Worked example with crystals of two elements: bulk modulus, formation energy, longitudinal speed of sound and elastic constant C44

The table below lists the bulk modulus, formation energy, longitudinal speed of sound and elastic constant C44 of 8 crystals of two elements, all calculated with MACE-MPA-0 in MACE 0.3.16.

| crystal | bulk modulus (GPa) | formation energy (eV/atom) | longitudinal speed of sound (km/s) | C44 (GPa) |
|---|---|---|---|---|
| TcW3 (Pm-3n) | 354.15 | 0.065 | 5.4 | 82.15 |
| Bi5Sb3 (R3m) | 32.17 | -0.006 | 2.4 | 12.30 |
| Cu4Pt (R-3m) | 156.87 | -0.054 | 4.5 | 49.82 |
| YZn (CsCl type) | 56.84 | -0.368 | 4.2 | 42.48 |
| LuAl3 (P6_3/mmc) | 75.12 | -0.398 | 4.5 | 52.44 |
| ZnTe (zinc blende) | 46.18 | -0.498 | 3.7 | 28.78 |
| PbS (rock salt) | 49.98 | -0.543 | 3.4 | 16.14 |
| TaRh3 (Cu3Au type) | 282.84 | -0.610 | 6.0 | 176.69 |

Next, compare bulk modulus and longitudinal speed of sound. In this table, a higher bulk modulus usually goes along with a higher longitudinal speed of sound. Looking closely, TcW3 and TaRh3 do not fit the pattern. The bulk modulus is 354.15 GPa for TcW3 and 282.84 GPa for TaRh3, while the longitudinal speed of sound is 5.4 km/s for TcW3 and 6.0 km/s for TaRh3, so the longitudinal speed of sound of TcW3 is lower.